## Net spin moments per atom of crystals that contain iron

Calculated with RPBE in GPAW: net spin moments per atom for 7 crystals that contain iron. Before these runs, each structure was relaxed with PBEsol. The mean atomic mass column comes from the formula, not from the calculations.

```
crystal,structure,net moment per atom (μB),mean atomic mass (u)
FeCoSb2PS,Pm,0.1,70.22
LiFeAgTe2,C2/m,0.6,85.17
ZnFe4GeO8,F-43m,1.3,34.96
TiFe2,P6_3/mmc,0.5,53.19
FeCoB,Cm,1.0,41.86
ScTaFeRu,P4mm,0.0,95.71
TlFeNiTeS,C222_1,0.4,95.72
```

The largest net spin moment per atom belongs to ZnFe4GeO8 (1.3 μB), the smallest net spin moment per atom to ScTaFeRu (0.0 μB). Crystals with a larger net spin moment per atom mostly have a lower mean atomic mass, with some exceptions. Compare LiFeAgTe2 and FeCoSb2PS. LiFeAgTe2 has a larger net spin moment per atom (0.6 μB vs 0.1 μB), but its mean atomic mass is higher: 85.17 u vs 70.22 u.